# Results for crystals of space group P4/mmm that contain oxygen: mean nearest-neighbour distance and formation energy

Calculations with PBEsol in VASP have given us the mean nearest-neighbour distance and formation energy of 16 crystals of space group P4/mmm that contain oxygen, which are set out in the table below. We list the mean atomic mass only for reference, since it follows from the chemical formula and not from the calculations.

| crystal | mean nearest-neighbour distance (Å) | formation energy (eV/atom) | mean atomic mass (u) |
|---|---|---|---|
| Lu2YScO6 | 2.229 | −2.7746 | 58 |
| ZrAl2PbO6 | 1.985 | −2.6321 | 45 |
| Rb2Sn2O5 | 2.217 | −1.5515 | 54 |
| NaScTi2O6 | 2.046 | −2.8966 | 26 |
| Ca2ZrTiO6 | 2.120 | −3.2009 | 32 |
| HfNbPb2O6 | 2.194 | −2.3495 | 78 |
| Ti2AlBiO6 | 2.090 | −2.1751 | 43 |
| Ba2LuAg3O6 | 2.197 | −1.6654 | 72 |
| K2NbVO6 | 2.075 | −2.4055 | 32 |
| BaFe2SnO6 | 2.055 | −1.6122 | 46 |
| Ba3ZrTi2O9 | 2.164 | −3.2613 | 50 |
| La2CdGeO6 | 2.097 | −2.2408 | 56 |
| LaTi2BiO6 | 2.115 | −2.7191 | 54 |
| KHf2InO6 | 2.176 | −2.5848 | 61 |
| BaCaTa2O6 | 2.168 | −2.9528 | 64 |
| NbSnPb2O6 | 2.182 | −1.7650 | 72 |

The largest mean nearest-neighbour distance in the table belongs to Lu2YScO6 (2.229 Å), and the smallest to ZrAl2PbO6 (1.985 Å). There is a general tendency for the mean atomic mass to be higher where the mean nearest-neighbour distance is larger, even if not every crystal follows it. The comparison between Rb2Sn2O5 and BaCaTa2O6 runs the other way. Although the mean nearest-neighbour distance of Rb2Sn2O5 is larger, at 2.217 Å against 2.168 Å, its mean atomic mass is lower, at 54 u against 64 u. With a mean nearest-neighbour distance of 2.229 Å against 2.182 Å for NbSnPb2O6, Lu2YScO6 too has the larger mean nearest-neighbour distance of its pair, and yet its mean atomic mass, at 58 u, is lower than the 72 u found for NbSnPb2O6.